## Computed formation energy and maximum zone-centre phonon frequency without LO shift for a set of crystals of space group R3m that contain antimony

Each of the 7 crystals of space group R3m that contain antimony in the table has its formation energy and maximum zone-centre phonon frequency without LO shift from a calculation with PBEsol, run in the unnamed code.

```
crystal,formation energy (eV/atom),"max. phonon at Γ, no LO shift (cm⁻¹)"
In2BiSb,-0.0062,165
AlIn6Sb4P3,-0.0878,316
In5SbAsP3,-0.1445,313
Al2Ga2Sb3As,-0.1639,330
Al5Sb3P2,-0.2252,431
Al5In2Sb2As5,-0.2469,354
Al5SbAsP3,-0.4099,443
```

In general, the formation energy is lower where the maximum zone-centre phonon frequency without LO shift is higher, though not in every case. AlIn6Sb4P3 and In5SbAsP3 go against the tendency. With 316 cm⁻¹ against 313 cm⁻¹, the maximum zone-centre phonon frequency without LO shift of AlIn6Sb4P3 is higher, while its formation energy, −0.0878 eV/atom, is higher than that of In5SbAsP3, −0.1445 eV/atom. The highest formation energy belongs to In2BiSb (−0.0062 eV/atom), the lowest formation energy to Al5SbAsP3 (−0.4099 eV/atom). A mean formation energy of −0.1213 eV/atom holds for the 4 crystals that contain indium, against −0.2663 eV/atom for the rest.